For 13 films with (100) faces that contain silicon, we calculated the work function, mean nearest-neighbour distance and surface energy with PBE, using Quantum ESPRESSO. The results are collected in the table.

| crystal | crystal structure | film | work function (eV) | mean nearest-neighbour distance (Å) | surface energy (J/m²) |
|---|---|---|---|---|---|
| TiSi(100) | Cmmm | 3.6 Å | 3.70 | 2.666 | 1.63 |
| V2CoRuSi2(100) | Pmn2_1 | 3.7 Å | 4.65 | 2.327 | 2.34 |
| CaCu2Si2(100) | I4/mmm | 6.1 Å | 4.09 | 2.489 | 1.20 |
| TiNbSi2Ge2(100) | C2 | 6.5 Å | 4.26 | 2.594 | 1.67 |
| SrZnPdSi2(100) | I-4m2 | 4.3 Å | 3.11 | 2.530 | 0.94 |
| CoRuSi2(100) | P2_1 | 9.2 Å | 4.40 | 2.316 | 2.35 |
| CoAuSi2(100) | Pmn2_1 | 7.0 Å | 4.77 | 2.292 | 1.30 |
| Pt2Si(100) | I4/mmm | 9.9 Å | 5.20 | 2.459 | 1.52 |
| LaIrSi3(100) | I4mm | 6.4 Å | 3.99 | 2.535 | 1.22 |
| CaMnSi(100) | P4/nmm | 9.8 Å | 3.41 | 2.553 | 1.23 |
| TiMoSi2(100) | Pmn2_1 | 7.9 Å | 4.31 | 2.445 | 1.92 |
| Ru2SiGe(100) | P2_1 | 14.4 Å | 4.56 | 2.438 | 1.76 |
| NbPd2MoSi2(100) | Pmn2_1 | 5.6 Å | 4.48 | 2.450 | 2.14 |

In most cases, the crystals whose work function is larger are those whose mean nearest-neighbour distance is smaller. Not every pair fits. Take Pt2Si(100) (work function 5.20 eV, mean nearest-neighbour distance 2.459 Å) and CoRuSi2(100) (work function 4.40 eV, mean nearest-neighbour distance 2.316 Å): Pt2Si(100) has the larger work function, yet its mean nearest-neighbour distance is larger. Comparing TiNbSi2Ge2(100) with SrZnPdSi2(100) gives another case of this kind. Of the two, TiNbSi2Ge2(100) has the larger work function (4.26 eV, compared with 3.11 eV), yet its mean nearest-neighbour distance (2.594 Å) is larger than that of SrZnPdSi2(100) (2.530 Å).